# Calculated bulk modulus and volume per atom of crystals that contain silver

Using the unnamed code at the PBEsol level, we obtained the bulk modulus and volume per atom of 8 crystals that contain silver, as listed below. Unlike the other columns, the mean atomic mass is obtained from the formula rather than from the calculations.

\begin{tabular}{lrrr}
\hline
crystal & mean atomic mass (u) & bulk modulus (GPa) & volume per atom (Å³) \\
\hline
Na3Ag2Cl5 (Immm) & 46.20 & 35.8 & 21.1 \\
MnAg (CsCl type) & 81.40 & 107.0 & 15.8 \\
RbKAlAgF6 (F-43m) & 37.34 & 55.4 & 14.9 \\
Cs2InAgBr3Cl3 (Cmmm) & 83.46 & 25.0 & 30.9 \\
SrZn2Ag (P4/mmm) & 81.56 & 49.7 & 20.7 \\
InAg2Au (P-3m1) & 131.88 & 103.5 & 18.2 \\
Cu5Ag3 (I4/mmm) & 80.17 & 144.3 & 13.4 \\
Ag8Sn (I4/mmm) & 109.07 & 110.7 & 17.3 \\
\hline
\end{tabular}

There is a clear tendency for the volume per atom to be smaller in crystals whose bulk modulus is higher. Exceptions do occur. Ag8Sn has a higher bulk modulus than RbKAlAgF6 (110.7 GPa against 55.4 GPa), yet its volume per atom is larger (17.3 Å³ against 14.9 Å³).